Computed formation energy, volume per atom, density and minimum direct gap for crystals of space group Amm2 that contain selenium

The table lists the formation energy, volume per atom, density and minimum direct gap of 10 crystals of space group Amm2 that contain selenium, calculated with LDA in SIESTA. LDA usually gives volumes slightly smaller than measured ones, and hence densities slightly too high.

| crystal | formation energy (eV/atom) | volume per atom (Å³) | density (g/cm³) | minimum direct gap (eV) |
|---|---|---|---|---|
| MgZn3Se2S2 | -0.92 | 20.959 | 4.4 | 1.86 |
| Zn2Cd2TeSeS2 | -0.55 | 24.299 | 5.3 | 0.68 |
| MgPb5Se2S4 | -0.68 | 24.843 | 7.5 | 0.79 |
| MgCd3Se2S2 | -0.81 | 24.920 | 4.9 | 1.19 |
| SnPbSe2 | -0.51 | 26.192 | 7.7 | 0.36 |
| Mg2Cd2TeSeS2 | -0.90 | 26.237 | 4.3 | 1.12 |
| Mg7ZnTe2Se6 | -1.05 | 26.760 | 3.7 | 1.84 |
| Mg7HgTe2Se6 | -1.01 | 27.545 | 4.1 | 1.61 |
| Mg7PbTe2Se6 | -1.00 | 28.789 | 4.0 | 2.06 |
| Cd2Pb2TeSeS2 | -0.41 | 30.021 | 6.3 | 0.79 |

Crystals with a higher formation energy tend to have a higher density as well. Zn2Cd2TeSeS2 departs from this trend: its formation energy of -0.55 eV/atom exceeds the -0.68 eV/atom of MgPb5Se2S4, yet its density of 5.3 g/cm³ is lower than the 7.5 g/cm³ of MgPb5Se2S4. The mean density is 6.4 g/cm³ among the 4 crystals that contain lead and 4.5 g/cm³ among the others.